# Point defects in crystals that contain nitrogen: defect formation energy, density of states near the Fermi level and outward shift of the neighbours

Listed are 10 point defects in crystals that contain nitrogen with their defect formation energy, density of states near the Fermi level and outward shift of the neighbours, as calculated with PBEsol in the unnamed plane-wave code.

| crystal | crystal structure | defect | defect formation energy (eV) | DOS within 0.4 eV of the Fermi level (states/eV per atom) | mean outward shift of neighbours (Å) |
|---|---|---|---|---|---|
| Zr2HfTi2N5 | Cm | Ti-on-Zr antisite (site 2 of 2), cell of 30 atoms | 0.1 | 0.39 | -0.053 |
| ZrHfN | Pmn2_1 | Hf-on-Zr antisite, cell of 24 atoms | 0.1 | 0.46 | -0.022 |
| GaInAsN | R3m | Ga-on-As antisite, cell of 28 atoms | 1.5 | 0.15 | -0.013 |
| NbMoN2 | P-6m2 | Mo-on-Nb antisite, cell of 36 atoms | 1.4 | 0.43 | -0.007 |
| TaWMo2N4 | P-6m2 | N vacancy (next to 3 Mo and 3 Ta), cell of 31 atoms | 3.3 | 0.39 | 0.017 |
| Sc4InN3 | P6_3/mmc | Sc-on-In antisite, cell of 48 atoms | 1.6 | 0.39 | 0.026 |
| Hf3N2 | R-3m | N vacancy, cell of 34 atoms | 3.8 | 0.42 | 0.041 |
| TiN | I4/mmm | Ti vacancy, +0.75% biaxial strain in the (001) plane, cell of 53 atoms | 3.6 | 0.37 | 0.056 |
| Zr2HfTi3N6 | Cm | N vacancy (next to 1 Hf, 3 Ti and 2 Zr), cell of 35 atoms | 3.0 | 0.39 | 0.085 |
| Sc8N5 | R-3m | Sc vacancy (site 1 of 4), cell of 51 atoms | 3.8 | 0.49 | 0.126 |

Crystals that contain zirconium, 3 in number, average a defect formation energy of 1.1 eV, the others 2.7 eV. In most cases the defect formation energy is higher where the outward shift of the neighbours is larger. The N vacancy in Zr2HfTi3N6 departs from this: its outward shift of the neighbours is larger than that of the N vacancy in Hf3N2 (0.085 Å against 0.041 Å), yet its defect formation energy is lower (3.0 eV against 3.8 eV).